Below are the calculated density of states near the Fermi level and energy above the bulk of 19 sheets that contain tungsten. The calculations used PBE+D3(BJ) as implemented in VASP 6.6.1.

```
crystal	form	DOS within 0.2 eV of the Fermi level (states/eV per atom)	energy above the bulk (J/m²)
TaWS4	3 layers	0.41	0.621
TaWSeS3	single layer	0.49	0.563
ZrPdWS6	single layer	0.23	0.560
VWTeS3	single layer	0.60	0.625
TaWTe4	single layer	0.65	0.667
NbW2Se3S3	2 layers	0.41	0.636
W2Te3Se	3 layers	0.20	0.653
NbWS4	3 layers	0.47	0.637
WTe2	2 layers	0.19	0.591
WPI	3 layers	0.38	1.420
VWS4	2 layers	0.50	0.620
WMoAs2I2	2 layers	0.41	0.597
NbWN2Cl2	2 layers	0.30	0.626
NbWSe3S	single layer	0.67	0.612
NbWI2N2	2 layers	0.40	0.746
Ta2WS6	single layer	0.54	0.566
NbW3S8	single layer	0.32	0.598
TaWSe4	3 layers	0.53	0.628
ReWSe4	2 layers	0.40	0.602
```

Knowing the energy above the bulk of a crystal in this set says little about its density of states near the Fermi level. With energies above the bulk of 0.563 J/m² and 0.560 J/m², TaWSeS3 and ZrPdWS6 are almost alike in this respect, but the density of states near the Fermi level is 0.49 states/eV per atom for TaWSeS3 and 0.23 states/eV per atom for ZrPdWS6. Of all the entries, NbWSe3S reaches the highest density of states near the Fermi level and WTe2 the lowest, with 0.67 states/eV per atom and 0.19 states/eV per atom respectively.